The following entries cover 14 films with (001) faces that contain tin. Their work function, density of states near the Fermi level and mean nearest-neighbour distance are calculated values, obtained with PBEsol in VASP 6.6.1.

```
crystal           crystal structure                     film  work function (eV)  DOS within 0.2 eV of the Fermi level (states/eV per atom)  mean nearest-neighbour distance (Å)
Zn3Sn3Sb4P2(001)                  –   14 Å, P at the surface                 5.2                                                      0.349                                 2.74
Cu2Au2SnSb(001)                   –  13 Å, Sb at the surface                 4.7                                                      0.409                                 2.69
NiSnTe2(001)                      –  13 Å, Ni at the surface                 4.6                                                      0.810                                 2.65
ZnSnSb2(001)                      –  14 Å, Sb at the surface                 4.6                                                      0.366                                 2.87
NiAuSn(001)                  I4/mmm                   12.5 Å                 4.5                                                      0.680                                 2.65
PdSn4(001)                     Ccce                    9.6 Å                 4.4                                                      0.505                                 2.69
Ga2Sn(001)                        –   7 Å, Ga at the surface                 4.4                                                      0.430                                 3.04
Ni3Sn2Sb2(001)                 C2/m                    5.1 Å                 4.3                                                      0.569                                 2.52
Sn9As2(001)                       –   9 Å, As at the surface                 4.3                                                      0.634                                 2.85
Ti3Sn2Sb2(001)                 C2/m                   16.1 Å                 4.1                                                      0.822                                 2.72
Sn(001)                           –   9 Å, Sn at the surface                 4.0                                                      0.548                                 2.96
Mg2Sn(001)                        –   7 Å, Mg at the surface                 3.9                                                      0.526                                 3.07
MgAgSn(001)                       –  10 Å, Sn at the surface                 3.9                                                      0.343                                 2.81
CuSn(001)                         –   7 Å, Sn at the surface                 3.8                                                      0.285                                 2.53
```

No consistent connection between the density of states near the Fermi level and the mean nearest-neighbour distance can be seen among these crystals. At one end of the range stands Ti3Sn2Sb2(001), with a density of states near the Fermi level of 0.822 states/eV per atom. At the other stands CuSn(001), with 0.285 states/eV per atom.